This table lists formation energy, volume per atom, density and density of states near the Fermi level for 10 crystals that contain cobalt, all calculated with r2SCAN in the unnamed plane-wave code.

```
crystal    structure  formation energy (eV/atom)  volume per atom (Å³)  density (g/cm³)  DOS within 0.2 eV of the Fermi level (states/eV per atom)
CoAgGe2       Pmn2_1                        0.20                  16.4              7.9                                                       0.46
CoNiRuSi6       Imm2                       -0.38                  13.4              5.3                                                       0.31
Co2RuSi6        Immm                       -0.35                  13.3              5.4                                                       0.41
CoNiSiGe      Pmc2_1                       -0.29                  12.4              7.3                                                       0.30
TiAlCoRh        P4mm                       -0.73                  13.1              7.5                                                       0.60
Al5Co4Pt      P4/mmm                       -0.62                  11.9              7.9                                                       0.30
FeCoPd2        F-43m                        0.02                  13.6             10.0                                                       0.94
TaCoSi2         Pmmm                       -0.13                  13.0              9.5                                                       0.63
CoWSi4        P4/mmm                       -0.17                  13.9              7.0                                                       0.25
CoNiRuGe6       Imm2                       -0.06                  15.5              7.8                                                       0.41
```

Of all the crystals listed, CoAgGe2 comes out with the highest formation energy, 0.20 eV/atom, while TiAlCoRh has the lowest, -0.73 eV/atom. Roughly speaking, crystals with a larger volume per atom tend to have a higher formation energy too. CoNiRuSi6 and TaCoSi2 don't follow the trend. The volume per atom of CoNiRuSi6 is 13.4 Å³, that of TaCoSi2 13.0 Å³, yet CoNiRuSi6 has the lower formation energy: -0.38 eV/atom against -0.13 eV/atom. TiAlCoRh and TaCoSi2 show that matching volume per atom doesn't mean matching formation energy: 13.1 Å³ and 13.0 Å³ for volume per atom, but -0.73 eV/atom and -0.13 eV/atom for formation energy.